## Maximum gap near the Fermi level and distance to the site's neighbours computed for point defects in crystals that contain zirconium

This section treats 9 point defects in crystals that contain zirconium. The table gives their maximum gap near the Fermi level and distance to the site's neighbours, each computed with rev-vdW-DF2 in VASP.

```
crystal     crystal structure                                              defect  max. gap near the Fermi level (eV)  mean distance to neighbours (Å)
ZrSnSe3S                 P3m1                          Al-doped, cell of 24 atoms                               0.207                           2.5976
ZrHf4S10                 C2/m                                               5% As                               0.465                           2.6903
Zr2HfS6                 P-3m1                          Bi-doped, cell of 36 atoms                               0.706                           2.7026
ZrHfS4                   C2/m                                              25% Bi                               0.814                           2.7038
ZrHf3Se5S3                 Cm                          Br-doped, cell of 24 atoms                               0.407                           2.7845
ZrSnSeS3                 P3m1                          Br-doped, cell of 24 atoms                               0.572                           2.8028
Zr2Se3S                  P3m1                          Br-doped, cell of 24 atoms                               0.274                           2.8042
ZrSe2               CdI2 type                           Y-doped, cell of 27 atoms                               0.232                           2.8106
ZrHfSe4                 P-3m1  6.25% Br, +1.5% biaxial strain in the (0001) plane                               0.312                           2.8221
```

The distance to the site's neighbours spans a range from 2.5976 Å for Al-doped ZrSnSe3S to 2.8221 Å for ZrHfSe4 with 6.25% Br. Across the table, the maximum gap near the Fermi level and the distance to the site's neighbours vary without a recognizable pattern. Averaged over the 6 crystals that contain selenium, the distance to the site's neighbours is 2.7703 Å. For the rest of the table it is 2.6989 Å.